Below are 8 crystals of space group Cm that contain nitrogen. The columns give their band gaps. These values come from r2SCAN calculations in VASP. The crystal structures were relaxed beforehand with PBE. The mean atomic mass is not a calculated result. It follows from the formula.

<table>
<tr><th>crystal</th><th>band gap (eV)</th><th>mean atomic mass (u)</th></tr>
<tr><td>Ta3Nb3C2N4</td><td>0.00</td><td>75.13</td></tr>
<tr><td>W5Mo3N8</td><td>0.00</td><td>82.44</td></tr>
<tr><td>AlGa3As3N</td><td>0.00</td><td>59.37</td></tr>
<tr><td>Al3Ga3As2N4</td><td>0.00</td><td>41.33</td></tr>
<tr><td>Y2Sc3InN6</td><td>0.91</td><td>42.63</td></tr>
<tr><td>NaAgN2O4</td><td>2.13</td><td>27.86</td></tr>
<tr><td>YAl3Ga2N6</td><td>2.94</td><td>32.78</td></tr>
<tr><td>AlB7N8</td><td>4.16</td><td>13.42</td></tr>
</table>

The band gap mostly falls as the mean atomic mass grows. A few crystals may break this pattern. An exception: Y2Sc3InN6 has a mean atomic mass of 42.63 u, above the 41.33 u of Al3Ga3As2N4. Its band gap, 0.91 eV, is larger than the 0.00 eV of Al3Ga3As2N4.